## Computed maximum atomic spin moments of crystals of space group P-3m1

For 9 crystals of space group P-3m1, we calculated the maximum atomic spin moments with r2SCAN+rVV10, using VASP 6.6.1. The results are collected in the table. Note the two steps: the structures were relaxed with PBEsol, and the properties were calculated afterwards with a different method. Unlike the other columns, the mean atomic mass comes straight from the formula and not from the calculations.

```
crystal    mean atomic mass (u)  max. spin moment of an atom (μB)
MnFeTe2                   91.50                             3.880
Fe2Co3Pt                  80.59                             2.906
Hf4NbCrN6                 78.58                             2.167
Gd2O3                     72.50                             6.751
Co2Cu                     60.47                             1.900
EuAl2Si2                  52.42                             6.445
FeNi2O3                   36.87                             3.731
Ti2CrCN2                  31.29                             2.606
Li2FeO2                   20.34                             3.622
```

The maximum atomic spin moment ranges from 1.900 μB for Co2Cu to 6.751 μB for Gd2O3. In this table, the mean atomic mass and the maximum atomic spin moment show no clear relation.